# Table of volume per atom and density: crystals of four elements

For 11 crystals of four elements we have calculated the volume per atom and density with PW91, and the runs were done in SIESTA 5.4.2. The results are tabulated below. The column of mean atomic mass comes from the chemical formula, not from the calculations.

| crystal | structure | volume per atom (Å³) | density (g/cm³) | mean atomic mass (u) |
|---|---|---|---|---|
| Ti3Pt3Si2Ge | P-6 | 15.485 | 10.22 | 95 |
| AlIn2SbAs2 | I-4m2 | 29.679 | 4.93 | 88 |
| GaIn3As3P | R3m | 27.757 | 5.01 | 84 |
| HfV2WN2 | P4mm | 11.924 | 11.43 | 82 |
| HfTa2Nb2C5 | Imm2 | 11.529 | 11.32 | 79 |
| CsYCdN2 | P-4m2 | 25.006 | 4.81 | 72 |
| Sr2Cu3I2O4 | I4/mmm | 20.660 | 5.00 | 62 |
| HfTiNb2Si8 | Amm2 | 15.424 | 5.71 | 53 |
| Ba3PbS2O10 | Cm | 17.831 | 4.91 | 53 |
| Cs2NaInF6 | Fm-3m | 18.428 | 4.66 | 52 |
| LiScHf2O6 | Pmm2 | 14.033 | 5.97 | 50 |

For density, the extremes are HfV2WN2 at 11.43 g/cm³ and Cs2NaInF6 at 4.66 g/cm³, the former being the highest and the latter the lowest in the set. There is a general tendency in the table for a higher density to go with a smaller volume per atom, although it does not hold for every pair. Compare AlIn2SbAs2 and Cs2NaInF6. Although AlIn2SbAs2 has the higher density (4.93 g/cm³, with 4.66 g/cm³ for Cs2NaInF6), its volume per atom is larger, at 29.679 Å³ against 18.428 Å³. Mean atomic mass explains it: 88 u for AlIn2SbAs2 and 52 u for Cs2NaInF6. That difference outweighs the larger volume per atom of AlIn2SbAs2, so AlIn2SbAs2 ends up the denser of the two. Although the density of AlIn2SbAs2 (4.93 g/cm³) is close to that of Sr2Cu3I2O4 (5.00 g/cm³), the volume per atom is quite different, 29.679 Å³ for AlIn2SbAs2 and 20.660 Å³ for Sr2Cu3I2O4.